Calculated values of band gap, mean nearest-neighbour distance, surface energy and work function are given for 8 films with (100) faces that contain oxygen. The calculations used PBEsol in VASP.

| crystal | crystal structure | film | band gap (eV) | mean nearest-neighbour distance (Å) | surface energy (J/m²) | work function (eV) |
|---|---|---|---|---|---|---|
| SrCuPbO3(100) | Imm2 | 3.5 Å | 0.000 | 2.06 | 0.5 | 2.52 |
| LaBiSe2O(100) | P4/nmm | 6.2 Å | 0.000 | 2.54 | 0.7 | 3.57 |
| La2CuO4(100) | I4/mmm | 5.9 Å | 0.000 | 2.13 | 1.1 | 4.33 |
| TaVO4(100) | I-4m2 | 7.7 Å | 0.000 | 1.91 | 0.9 | 4.41 |
| HfWO4(100) | Cmmm | 6.8 Å | 0.000 | 1.94 | 0.8 | 4.47 |
| Ta2FeO6(100) | P4_2/mnm | 4.8 Å | 0.000 | 1.88 | 1.1 | 4.96 |
| OsO2(100) | rutile | 6.7 Å | 0.000 | 1.94 | 2.1 | 5.39 |
| IrO2(100) | rutile | 4.5 Å | 0.000 | 1.95 | 2.1 | 6.03 |

As a tendency, a larger work function goes with a higher surface energy. Compare HfWO4(100) with La2CuO4(100): the work function is 4.47 eV against 4.33 eV, so larger for HfWO4(100), while the surface energy of HfWO4(100) is lower, 0.8 J/m² against 1.1 J/m².